Density of states near the Fermi level, distance to the site's neighbours and change in volume per atom of selected point defects in crystals that contain arsenic

The table lists the density of states near the Fermi level, distance to the site's neighbours and change in volume per atom of 10 point defects in crystals that contain arsenic, calculated at the r2SCAN level with VASP.

| crystal | crystal structure | defect | DOS within 0.4 eV of the Fermi level (states/eV per atom) | mean distance to neighbours (Å) | change in volume (%) |
|---|---|---|---|---|---|
| B4AsN3 | Pmm2 | 12.5% Ge | 0.111 | 2.00 | 11.4 |
| GaB5As3P3 | P3m1 | Ge-doped, cell of 36 atoms | 0.118 | 2.33 | 3.4 |
| Ga3AsN2 | P3m1 | S-doped, cell of 24 atoms | 0.112 | 2.40 | 6.3 |
| NiAs2 | Pnnm | Cu-doped, cell of 24 atoms | 0.363 | 2.44 | 1.2 |
| GaInAsN | P3m1 | Pb-doped, cell of 36 atoms | 0.150 | 2.50 | 1.8 |
| BaRh2As2 | I4/mmm | 10% Pt | 0.670 | 2.52 | 0.3 |
| Ga5Sb3As2 | R3m | 6.67% Ge | 0.164 | 2.62 | 1.0 |
| SrPd2As2 | I4/mmm | 10% Ag | 0.382 | 2.66 | 0.8 |
| ZrHfAs2 | P-6m2 | 25% Sb | 0.472 | 2.88 | 5.9 |
| ThSc3As4 | Pm-3m | 6.25% Sn | 0.260 | 2.94 | 1.2 |

- In general, the density of states near the Fermi level is higher where the distance to the site's neighbours is larger, although the relation is not strict.
- A counterexample is given by ThSc3As4 with 6.25% Sn and BaRh2As2 with 10% Pt. With a distance to the site's neighbours of 2.94 Å, ThSc3As4 with 6.25% Sn exceeds BaRh2As2 with 10% Pt (2.52 Å) in this respect, but its density of states near the Fermi level, 0.260 states/eV per atom, is lower than the 0.670 states/eV per atom found for BaRh2As2 with 10% Pt.
- The mean density of states near the Fermi level is 0.136 states/eV per atom for the 4 crystals that contain gallium and 0.376 states/eV per atom for all others.